### Computed formation energy and volume per atom for a set of crystals that contain germanium

The following values of formation energy and volume per atom for 16 crystals that contain germanium are calculated, not measured. The calculations used PBE+D3(BJ) as implemented in VASP 6.6.1. Unlike the other columns, the mean atomic mass is fixed by the formula and was not calculated.

| crystal | structure | formation energy (eV/atom) | mean atomic mass (u) | volume per atom (Å³) |
|---|---|---|---|---|
| GeSnBi3SbTe8 | Cm | −0.1944 | 140.06 | 32.1 |
| GeSnSb4Se8 | Cm | −0.2878 | 93.58 | 26.0 |
| VGeSe4 | P-3m1 | −0.3881 | 73.24 | 20.6 |
| Ge4Se7S | Pm | −0.1699 | 72.95 | 21.9 |
| Ge4Te3S5 | Pm | −0.1822 | 69.47 | 22.5 |
| SiGeSb2Cl2 | Pmm2 | 0.0242 | 69.19 | 29.3 |
| MgGeI2O2 | Pmm2 | −1.4011 | 63.79 | 20.7 |
| GaGeSnSb3S8 | Pm | −0.2745 | 63.06 | 23.7 |
| Ge5Se2S8 | P-3m1 | −0.2952 | 51.84 | 19.9 |
| Ca6GeSnO2 | P4/mmm | −1.7161 | 46.38 | 21.1 |
| GeC | P6_3mc | 0.3378 | 42.32 | 12.0 |
| Si5Ge4C3 | P3m1 | 0.7264 | 38.91 | 16.9 |
| BeGeS3 | R3m | −0.5469 | 35.56 | 18.6 |
| SiGeN2O | Cc | −1.1150 | 28.95 | 13.0 |
| SiGeO4 | C2 | −2.1824 | 27.45 | 15.7 |
| GeC7 | P-6m2 | 1.1729 | 19.59 | 10.9 |

Of the crystals listed, GeSnBi3SbTe8 has the largest volume per atom (32.1 Å³) and GeC7 the smallest (10.9 Å³). Where the mean atomic mass is higher, the volume per atom is usually larger too, although the relation is not strict.

VGeSe4 and GaGeSnSb3S8 run against this trend. The mean atomic mass of VGeSe4 is higher (73.24 u versus 63.06 u), while its volume per atom is smaller (20.6 Å³ versus 23.7 Å³). The 4 crystals that contain antimony have a mean volume per atom of 27.8 Å³. For the remainder the mean is 17.8 Å³.